# Calculated change in volume per atom, substitution energy and distance to the site's neighbours for point defects in crystals that contain nitrogen

The 9 point defects in crystals that contain nitrogen in this table are compared by change in volume per atom, substitution energy and distance to the site's neighbours. The calculations used PBE and were run in Quantum ESPRESSO.

<table>
<tr><th>crystal</th><th>crystal structure</th><th>defect</th><th>change in volume (%)</th><th>substitution energy (eV)</th><th>mean distance to neighbours (Å)</th></tr>
<tr><td>InN</td><td>zinc blende</td><td>As-doped, cell of 32 atoms</td><td>3.96</td><td>0.695</td><td>2.531</td></tr>
<tr><td>Ca2HN</td><td>P-3m1</td><td>O-doped, cell of 36 atoms</td><td>−1.06</td><td>−3.161</td><td>2.425</td></tr>
<tr><td>MoN</td><td>WC type</td><td>P-doped, cell of 36 atoms</td><td>2.71</td><td>0.857</td><td>2.335</td></tr>
<tr><td>ZrHfN2</td><td>P4/mmm</td><td>Ta-doped, cell of 32 atoms</td><td>−0.57</td><td>1.650</td><td>2.290</td></tr>
<tr><td>WN</td><td>P6_3/mmc</td><td>Nb-doped, cell of 32 atoms</td><td>0.31</td><td>−2.113</td><td>2.258</td></tr>
<tr><td>YAl2N3</td><td>P-3m1</td><td>Ti-doped, cell of 24 atoms</td><td>0.27</td><td>−1.075</td><td>2.137</td></tr>
<tr><td>Ti2NbN3</td><td>P-3m1</td><td>C-doped, cell of 24 atoms</td><td>0.49</td><td>1.453</td><td>2.126</td></tr>
<tr><td>Ge3N4</td><td>P6_3/m</td><td>Sb-doped, cell of 28 atoms</td><td>3.53</td><td>3.410</td><td>2.052</td></tr>
<tr><td>GaAlN2</td><td>Pmc2_1</td><td>Zn-doped, cell of 32 atoms</td><td>1.03</td><td>4.423</td><td>2.026</td></tr>
</table>

- Crystals with a higher substitution energy tend to have a smaller distance to the site's neighbours.
- Compare As-doped InN (substitution energy 0.695 eV, distance to the site's neighbours 2.531 Å) with Nb-doped WN (substitution energy −2.113 eV, distance to the site's neighbours 2.258 Å). The substitution energy is higher for As-doped InN, but the distance to the site's neighbours is larger, contrary to the tendency.
- The tendency is also broken by P-doped MoN and Ti-doped YAl2N3. Although the substitution energy of P-doped MoN is higher, at 0.857 eV against −1.075 eV, its distance to the site's neighbours of 2.335 Å is larger than the 2.137 Å of Ti-doped YAl2N3.
- As-doped InN has the largest distance to the site's neighbours in the table (2.531 Å). The smallest distance to the site's neighbours is found for Zn-doped GaAlN2 (2.026 Å).

Here the defects are neutral. In computing their energies, atoms are taken from or returned to the pure elements.